# Values of Young's modulus, mean nearest-neighbour distance and elastic constant C13 calculated for crystals of space group P3m1 that contain nitrogen

Listed below are the Young's modulus, mean nearest-neighbour distance and elastic constant C13 of 10 crystals of space group P3m1 that contain nitrogen, as calculated with PBE using VASP.

\begin{tabular}{lrrr}
\hline
crystal & Young's modulus (GPa) & mean nearest-neighbour distance (Å) & C13 (GPa) \\
\hline
B4AsPN2 & 328.7 & 1.72 & 62.2 \\
ZnSiN2 & 231.9 & 1.79 & 76.8 \\
MgSiN2 & 208.3 & 1.79 & 64.4 \\
TiHgN2 & 91.6 & 1.97 & 78.9 \\
Ga3InN4 & 212.8 & 1.98 & 79.5 \\
AlCuNCl & 106.2 & 2.04 & 51.1 \\
Al3AsPN & 97.9 & 2.17 & 52.0 \\
Al3SbPN & 63.6 & 2.19 & 57.7 \\
Al2GaAs2N & 83.7 & 2.20 & 45.0 \\
Ga3As2N & 90.4 & 2.23 & 38.9 \\
\hline
\end{tabular}

The mean nearest-neighbour distances and Young's moduli in the table are broadly anticorrelated: crystals with a larger mean nearest-neighbour distance mostly show a lower Young's modulus. An exception to this trend is AlCuNCl: its mean nearest-neighbour distance is larger than that of TiHgN2 (2.04 Å vs 1.97 Å), yet its Young's modulus is higher (106.2 GPa vs 91.6 GPa). The mean nearest-neighbour distance ranges from 1.72 Å for B4AsPN2 to 2.23 Å for Ga3As2N. For TiHgN2 and Ga3InN4, nearly identical mean nearest-neighbour distances (1.97 Å vs 1.98 Å) are accompanied by distinctly different Young's moduli (91.6 GPa vs 212.8 GPa).